The elastic constant C12, shear modulus and density below are computed values. We got them with PBEsol in the unnamed code, for 15 crystals that contain copper.

| crystal | structure | C12 (GPa) | shear modulus (GPa) | density (g/cm³) |
|---|---|---|---|---|
| CuAgBr2 | P3m1 | 35.10 | 6.91 | 5.535 |
| Tl2CuAgTe4 | I-4 | 37.62 | 14.23 | 7.001 |
| Li2CuPS4 | I-4 | 33.17 | 19.43 | 2.692 |
| CuO | wurtzite | 127.76 | 21.35 | 6.027 |
| In2CuPSe2 | I-4m2 | 33.82 | 25.29 | 5.439 |
| FeCu3 | Cu3Au type | 157.63 | 38.02 | 8.925 |
| Cu2AgAu | I4/mmm | 114.31 | 38.03 | 12.704 |
| NaCu2 | cubic Laves | 48.99 | 38.16 | 5.536 |
| Nb2CuRu | I4/mmm | 223.96 | 47.23 | 9.757 |
| Ti2Al2Cu2PtIr | P-4m2 | 92.48 | 47.35 | 9.896 |
| NiCu2Ag | I4/mmm | 142.26 | 52.47 | 9.842 |
| TiAlCuIr | F-43m | 180.78 | 57.33 | 9.977 |
| AlCu2Ru | F-43m | 174.94 | 59.72 | 8.506 |
| NbCuPtRu | P4mm | 245.36 | 84.98 | 13.030 |
| Cu2Ir | CdI2 type | 176.04 | 97.56 | 14.133 |

Now compare the shear modulus with the density. A higher shear modulus mostly comes with a higher density. The trend isn't perfect. Compare AlCu2Ru with Cu2AgAu. Shear modulus: 59.72 GPa and 38.03 GPa. Density: 8.506 g/cm³ and 12.704 g/cm³. So AlCu2Ru has the higher shear modulus, but its density is lower. Here's another one. In2CuPSe2 has the higher shear modulus, 25.29 GPa against 14.23 GPa for Tl2CuAgTe4. But its density is lower: 5.439 g/cm³ against 7.001 g/cm³. Average the density over the 3 crystals that contain iridium. You get 11.335 g/cm³. Over the rest, 7.916 g/cm³.